## Mean nearest-neighbour distance, surface energy, electron affinity and band gap across films that contain copper

The table below lists the mean nearest-neighbour distance, surface energy, electron affinity and band gap of 13 films that contain copper, all calculated with PBEsol in the unnamed code.

| crystal | crystal structure | film | mean nearest-neighbour distance (Å) | surface energy (J/m²) | electron affinity (eV) | band gap (eV) |
|---|---|---|---|---|---|---|
| CuAgI2(11-20) | P3m1 | 10.8 Å | 2.59 | 0.1 | 3.631 | 1.4 |
| CdCu2SiTe4(100) | I-42m | 15.2 Å | 2.53 | 0.6 | 4.611 | 0.6 |
| CaCuP(11-20) | P6_3/mmc | 8.0 Å | 2.43 | 1.2 | 2.912 | 0.8 |
| Mg2InCuS4(100) | I-42m | 8.4 Å | 2.36 | 1.1 | 3.896 | 1.2 |
| CuSbS2(100) | Pnma | 15.0 Å | 2.33 | 0.5 | 4.881 | 0.2 |
| Sr2ZnCu2S2O2(100) | I4/mmm | 6.0 Å | 2.23 | 0.9 | 3.402 | 0.4 |
| Ba2Cu2O3(100) | C2/m | 6.5 Å | 1.96 | 0.5 | 1.771 | 1.7 |
| InCuO2(11-20) | R3m | 3.4 Å | 1.93 | 0.6 | 4.335 | 0.8 |
| CaCu2O3(100) | Pmmn | 4.1 Å | 1.89 | 0.8 | 4.499 | 0.3 |
| ScIn2Cu3O6(010) | C2/m | 14.8 Å | 1.89 | 1.0 | 3.699 | 0.7 |
| CuScO2(11-20) | P6_3/mmc | 6.4 Å | 1.85 | 1.1 | 2.094 | 2.3 |
| ScGaCu2O4(11-20) | P-3m1 | 4.6 Å | 1.85 | 1.1 | 3.562 | 0.8 |
| GaCuO2(11-20) | R-3m | 4.5 Å | 1.84 | 1.2 | 4.138 | 0.7 |

Looking down the columns, crystals with a larger electron affinity usually show a smaller band gap. Compare InCuO2(11-20) with Sr2ZnCu2S2O2(100). Although InCuO2(11-20) has the larger electron affinity, 4.335 eV against 3.402 eV, its band gap of 0.8 eV is larger than that of Sr2ZnCu2S2O2(100), 0.4 eV. Of all the entries, Ba2Cu2O3(100) has the smallest electron affinity (1.771 eV), while CuSbS2(100) has the largest (4.881 eV).